**Calculated values of outward shift of the neighbours, defect formation energy, maximum shift of a host atom and gap between filled and empty levels across point defects in crystals that contain boron**

The table below collects the outward shift of the neighbours, defect formation energy, maximum shift of a host atom and gap between filled and empty levels for 8 point defects in crystals that contain boron. Every value comes from an r2SCAN calculation carried out in the unnamed code.

```
crystal     crystal structure                                                                                      defect  mean outward shift of neighbours (Å)  defect formation energy (eV)  max. shift of a host atom (Å)  gap between filled and empty levels (eV)
AlGaBAs3                 P3m1                                                         Al-on-Ga antisite, cell of 24 atoms                                  0.00                        −0.285                          0.005                                       0.6
FeBO3                    R-3c                                                          B-on-Fe antisite, cell of 40 atoms                                 −0.07                         0.648                          0.358                                       1.7
Ga2BP3                     Cc                                            B-on-Ga antisite (site 1 of 2), cell of 36 atoms                                 −0.24                         1.147                          0.253                                       1.3
Ga4BSb2As3                R3m                                            B-on-Ga antisite (site 1 of 4), cell of 40 atoms                                 −0.24                         1.963                          0.244                                       0.0
BC2N                   P222_1  C vacancy (next to 2 C and 2 N), −0.8% biaxial strain in the (010) plane, cell of 63 atoms                                  0.15                         4.860                          0.166                                       0.0
B4C                      R-3m                                                   B vacancy (next to 6 B), cell of 59 atoms                                  0.03                         5.409                          0.174                                       0.1
BAs               zinc blende                                                                As vacancy, cell of 53 atoms                                  0.13                         5.452                          0.127                                       0.0
BaAl2B2O7                 R32                                                                Ba vacancy, cell of 47 atoms                                  0.13                        11.215                          0.134                                       0.0
```

In general, the defect formation energy runs against the gap between filled and empty levels: where the gap between filled and empty levels is larger, the defect formation energy is usually lower. One departure from this trend is the B vacancy in B4C: its gap between filled and empty levels of 0.1 eV is larger than that of the B-on-Ga antisite in Ga4BSb2As3 (0.0 eV), yet its defect formation energy, 5.409 eV, is higher than the 1.963 eV of the B-on-Ga antisite in Ga4BSb2As3. Defect energies in this data set are for neutral defects, with atoms exchanged with the pure elements.